This table holds calculated values of the mean nearest-neighbour distance and formation energy for 6 crystals of space group P6_3/mmc. All calculations used MACE-MPA-0 and were run in MACE.

| crystal | mean nearest-neighbour distance (Å) | formation energy (eV/atom) |
|---|---|---|
| GaPbO2 | 1.98 | −1.071 |
| AlAgO2 | 1.99 | −2.094 |
| RuSi | 2.35 | −0.083 |
| Mn3Ge | 2.51 | −0.107 |
| InAu2 | 2.84 | −0.106 |
| ZnPb3 | 3.37 | 0.123 |

At the top of the range in formation energy sits ZnPb3 with 0.123 eV/atom, and at the bottom AlAgO2 with −2.094 eV/atom. In most cases, the crystal with the larger mean nearest-neighbour distance also has the higher formation energy.

Compare AlAgO2 and GaPbO2: AlAgO2 has a larger mean nearest-neighbour distance, 1.99 Å against 1.98 Å, and still its formation energy of −2.094 eV/atom is lower than the −1.071 eV/atom of GaPbO2. Compare GaPbO2 (mean nearest-neighbour distance 1.98 Å, formation energy −1.071 eV/atom) with AlAgO2 (mean nearest-neighbour distance 1.99 Å, formation energy −2.094 eV/atom): close in the first, clearly apart in the second.